In this example, VASP 6.6.1 and PBEsol were used to calculate the formation energy, maximum atomic spin moment and mean nearest-neighbour distance for 10 crystals of space group P4/mmm that contain oxygen, and the results are collected in the table below. Keep in mind that the mean atomic mass needs no calculation of this kind, since the formula already fixes it.

| crystal | formation energy (eV/atom) | max. spin moment of an atom (μB) | mean atomic mass (u) | mean nearest-neighbour distance (Å) |
|---|---|---|---|---|
| BaEuZr2O6 | -3.34 | 6.6 | 57 | 2.247 |
| BaEuHf2O6 | -3.44 | 6.7 | 74 | 2.228 |
| BaEuSn2O6 | -2.29 | 6.6 | 62 | 2.221 |
| KRuSn2O6 | -1.02 | 3.6 | 47 | 2.164 |
| BaEuTi2O6 | -3.27 | 6.4 | 48 | 2.111 |
| BaCaRu2O6 | -1.83 | 1.2 | 48 | 2.111 |
| FeRuBi2O6 | -0.99 | 3.3 | 67 | 2.102 |
| BaTi3O6 | -2.77 | 1.4 | 38 | 2.065 |
| Sr2Mn2O5 | -2.33 | 3.2 | 41 | 2.053 |
| Ca2MnCoO6 | -2.06 | 2.4 | 29 | 1.998 |

One trend stands out: when the maximum atomic spin moment is larger, the mean nearest-neighbour distance is in most cases larger too. Not every pair follows it. Compare Sr2Mn2O5 and BaCaRu2O6: the maximum atomic spin moment of Sr2Mn2O5 is 3.2 μB, that of BaCaRu2O6 is 1.2 μB, but for the mean nearest-neighbour distance we find 2.053 Å for Sr2Mn2O5 and 2.111 Å for BaCaRu2O6, so the mean nearest-neighbour distance of Sr2Mn2O5 is smaller. A quick scan shows that the maximum atomic spin moment ranges from 1.2 μB for BaCaRu2O6 up to 6.7 μB for BaEuHf2O6. A clear trend appears in BaEuTi2O6 6.4 μB, BaEuZr2O6 6.6 μB, BaEuHf2O6 6.7 μB. Going down the group for the one element that changes, the maximum atomic spin moment goes up at every step. Splitting the table into two groups helps. Those that contain europium, 4 crystals in all, average 6.6 μB in maximum atomic spin moment, compared with 2.5 μB for the rest.